**Calculated minimum direct gap, electron affinity and ionisation energy for films that contain aluminium**

This table lists the minimum direct gap, electron affinity and ionisation energy of 10 films that contain aluminium. The values were calculated with PBE in VASP 6.6.1. These calculations start from structures that had already been relaxed with PBEsol.

```
crystal	crystal structure	film	minimum direct gap (eV)	electron affinity (eV)	ionisation energy (eV)
AlGaInSb3(100)	Imm2	11.1 Å	0.60	4.059	4.5
BaAlSiH(11-20)	P3m1	10.8 Å	0.76	3.206	3.7
Al2GaSb3(11-20)	P3m1	10.9 Å	0.88	4.226	4.7
InAlN2(11-20)	R3m	9.9 Å	1.05	4.239	5.2
Al3Sb2P(100)	Cmc2_1	12.5 Å	1.31	3.911	5.1
Al2GaInN4(010)	Cm	8.1 Å	1.46	3.994	5.5
ScAlGaN3(110)	I4mm	8.6 Å	1.57	2.514	4.1
GaAlN2(11-20)	–	8 Å, Ga at the surface	2.16	3.531	5.7
Al3GaO6(11-20)	R-3	7.3 Å	3.06	4.196	7.3
La2ScAlO6(11-20)	R-3	11.1 Å	3.92	2.101	5.9
```

Crystals with a larger minimum direct gap tend to have a higher ionisation energy as well. This is a general trend and not a strict rule. The trend does not hold for ScAlGaN3(110) and InAlN2(11-20). ScAlGaN3(110) has a minimum direct gap of 1.57 eV, while InAlN2(11-20) has 1.05 eV. However, ScAlGaN3(110) has an ionisation energy of 4.1 eV, which is lower than the 5.2 eV of InAlN2(11-20). I split the table into two groups. The 3 crystals that contain antimony have a mean minimum direct gap of 0.93 eV. For the rest, the mean is 2.00 eV.